**Calculated electron affinity, surface energy and ionisation energy across films that contain germanium**

The table below lists the electron affinity, surface energy and ionisation energy of 10 films that contain germanium, all calculated with PBE in VASP 6.6.1.

| crystal | crystal structure | film | electron affinity (eV) | surface energy (J/m²) | ionisation energy (eV) |
|---|---|---|---|---|---|
| GeO2(001) | rutile | 4.4 Å | 6.4 | 2.07 | 6.9 |
| Si2GeSnC2(010) | Cm | 7.0 Å | 4.5 | 1.13 | 4.7 |
| TiGeO4(010) | Cmmm | 9.8 Å | 6.7 | 0.95 | 7.4 |
| SiGeO4(010) | Cmmm | 12.4 Å | 5.6 | 0.87 | 7.8 |
| HfGeO4(001) | I4_1/a | 5.3 Å | 4.1 | 0.87 | 7.4 |
| Ga2Ge2O7(001) | C2/c | 13.9 Å | 4.7 | 0.83 | 7.3 |
| SrCaGe(001) | Pnma | 13.8 Å | 2.4 | 0.61 | 2.5 |
| ZnGeAs2(110) | I-42d | 4.1 Å | 4.4 | 0.45 | 5.4 |
| Ge3TeSeS(010) | Cm | 10.0 Å | 4.2 | 0.21 | 5.0 |
| Ge4SnTe4S(11-20) | R3m | 4.2 Å | 3.9 | 0.16 | 4.7 |

Where the electron affinity is larger, the surface energy tends to be higher too. With an electron affinity of 5.6 eV, SiGeO4(010) outranks Si2GeSnC2(010) at 4.5 eV. Its surface energy, however, comes out lower: 0.87 J/m² for SiGeO4(010) against 1.13 J/m² for Si2GeSnC2(010).

Between Ge4SnTe4S(11-20), at 0.16 J/m², and GeO2(001), at 2.07 J/m², lie the surface energies of all the other crystals. Among the crystals, 5 contain oxygen. Their mean surface energy is 1.12 J/m², against 0.51 J/m² for all the others.